The bulk modulus, shear modulus and volume per atom of crystals of space group F-43m

The table below lists the bulk modulus, shear modulus and volume per atom of 12 crystals of space group F-43m, calculated with MACE-MPA-0+D3(BJ) in MACE 0.3.16.

\begin{tabular}{lrrr}
\hline
crystal & bulk modulus (GPa) & shear modulus (GPa) & volume per atom (Å³) \\
\hline
CaY4CdSe8 & 46.98 & 7.94 & 29.4 \\
CaSO4 & 44.60 & 4.42 & 25.4 \\
ZrSiO4 & 99.83 & 14.62 & 24.0 \\
SnSiO4 & 102.96 & 24.68 & 22.8 \\
ZnSO4 & 66.75 & 9.34 & 20.4 \\
SiGeO4 & 130.29 & 41.97 & 19.1 \\
HfMnIrGe & 192.64 & 31.43 & 15.0 \\
BaTaSbO6 & 174.05 & 109.75 & 14.2 \\
TiMnIrGe & 211.67 & 86.91 & 13.4 \\
SrCaOsH6 & 62.77 & 40.81 & 11.2 \\
MgZnAl4O8 & 203.95 & 101.41 & 9.5 \\
SrMgFeH6 & 66.47 & 28.13 & 8.9 \\
\hline
\end{tabular}

The bulk modulus ranges from 44.60 GPa for CaSO4 to 211.67 GPa for TiMnIrGe. The bulk modulus and the shear modulus tend to rise together: where the bulk modulus is higher, the shear modulus is mostly higher too. One counterexample is ZrSiO4, whose bulk modulus of 99.83 GPa is higher than that of SrCaOsH6 (62.77 GPa). Its shear modulus of 14.62 GPa is nevertheless lower than the 40.81 GPa found for SrCaOsH6. The mean bulk modulus is 51.45 GPa among the 3 crystals that contain calcium and 138.73 GPa among the others.

Calculations of this kind do not show whether all of these crystals can be made, and some of them exist only on paper.